This table gives 14 crystals of space group P2/c with their mean nearest-neighbour distance and minimum optical phonon frequency, calculated in UPET 0.3.1 with PET-OMAD-S.

```json
[
  {"crystal": "In2AuSb2", "mean nearest-neighbour distance (Å)": 2.868, "min. optical phonon at Γ (cm⁻¹)": 26},
  {"crystal": "Mg2ZnSn2", "mean nearest-neighbour distance (Å)": 2.752, "min. optical phonon at Γ (cm⁻¹)": 25},
  {"crystal": "HfTiSi4", "mean nearest-neighbour distance (Å)": 2.555, "min. optical phonon at Γ (cm⁻¹)": 86},
  {"crystal": "Mg2ZnSi2", "mean nearest-neighbour distance (Å)": 2.543, "min. optical phonon at Γ (cm⁻¹)": 63},
  {"crystal": "MgWSe4", "mean nearest-neighbour distance (Å)": 2.454, "min. optical phonon at Γ (cm⁻¹)": 34},
  {"crystal": "ZnWSe4", "mean nearest-neighbour distance (Å)": 2.432, "min. optical phonon at Γ (cm⁻¹)": 38},
  {"crystal": "MgWS4", "mean nearest-neighbour distance (Å)": 2.319, "min. optical phonon at Γ (cm⁻¹)": 51},
  {"crystal": "ZnWS4", "mean nearest-neighbour distance (Å)": 2.281, "min. optical phonon at Γ (cm⁻¹)": 30},
  {"crystal": "YTaO4", "mean nearest-neighbour distance (Å)": 1.975, "min. optical phonon at Γ (cm⁻¹)": 119},
  {"crystal": "TaInO4", "mean nearest-neighbour distance (Å)": 1.965, "min. optical phonon at Γ (cm⁻¹)": 105},
  {"crystal": "NbInO4", "mean nearest-neighbour distance (Å)": 1.955, "min. optical phonon at Γ (cm⁻¹)": 114},
  {"crystal": "ScNbO4", "mean nearest-neighbour distance (Å)": 1.942, "min. optical phonon at Γ (cm⁻¹)": 133},
  {"crystal": "NbGaO4", "mean nearest-neighbour distance (Å)": 1.919, "min. optical phonon at Γ (cm⁻¹)": 134},
  {"crystal": "NbAlO4", "mean nearest-neighbour distance (Å)": 1.893, "min. optical phonon at Γ (cm⁻¹)": 149}
]
```

Of all entries, In2AuSb2 has the largest mean nearest-neighbour distance, 2.868 Å, and NbAlO4 the smallest mean nearest-neighbour distance, 1.893 Å. Crystals with a higher minimum optical phonon frequency mostly have a smaller mean nearest-neighbour distance, with some exceptions. Compare HfTiSi4 and ZnWS4. HfTiSi4 has a higher minimum optical phonon frequency (86 cm⁻¹ vs 30 cm⁻¹), but its mean nearest-neighbour distance is larger: 2.555 Å vs 2.281 Å. Mean nearest-neighbour distance increases steadily down the group (NbAlO4 1.893 Å, NbGaO4 1.919 Å, NbInO4 1.955 Å).